We calculated the substitution energy and density of states near the Fermi level of 8 point defects in crystals that contain carbon with PBE. The calculations were run in CP2K, and the results are collected in the table below.

```
crystal    crystal structure                      defect  substitution energy (eV)  DOS within 0.4 eV of the Fermi level (states/eV per atom)
ZrWC                    P3m1  Hf-doped, cell of 27 atoms                      −0.3                                                       0.54
Zr6CN3                    R3  Cl-doped, cell of 40 atoms                       2.3                                                       0.50
Nb5C2N3                   Cm  Ta-doped, cell of 30 atoms                      −0.1                                                       0.45
NbSiC2                P6_3mc  Ta-doped, cell of 32 atoms                      −0.3                                                       0.40
Zr2NbMoC4               C2/m  Si-doped, cell of 32 atoms                       2.0                                                       0.35
TaC                rock salt   N-doped, cell of 32 atoms                      −0.9                                                       0.30
Zr2HfCN2                I4mm   W-doped, cell of 30 atoms                       3.5                                                       0.25
Si3Ge2C                   Cm  Al-doped, cell of 36 atoms                      −0.2                                                       0.09
```

Among these crystals the density of states near the Fermi level is highest for Hf-doped ZrWC and lowest for Al-doped Si3Ge2C, with values of 0.54 states/eV per atom and 0.09 states/eV per atom. Knowing the substitution energy of a crystal here tells one little about its density of states near the Fermi level.

All defects considered here carry no charge. Their energies refer to atoms exchanged with the pure elements.